Table of minimum direct gap and effective electron mass for sheets that contain selenium

The table lists minimum direct gap and effective electron mass for 7 sheets that contain selenium, all calculated with LDA in GPAW 26.7.0 with local orbitals. Relaxation of the structures had been done with rev-vdW-DF2, ahead of the calculations listed here.

```
crystal              form  minimum direct gap (eV)  electron mass (mₑ)
Ge3SnSe4     single layer                    1.111               0.185
MoTeSe       single layer                    1.296               0.634
Ge5Sn3Se5S3      2 layers                    0.780               0.238
Ge4TeSeS2        2 layers                    0.904               0.180
Pb2TeSe      single layer                    0.915               0.146
ScGe2SbSe5   single layer                    0.762               0.786
Sb2Te2Se     single layer                    0.855               0.102
```

No clear relation between effective electron mass and minimum direct gap was found in this table. In minimum direct gap, the table spanned 0.762 eV (ScGe2SbSe5) to 1.296 eV (MoTeSe).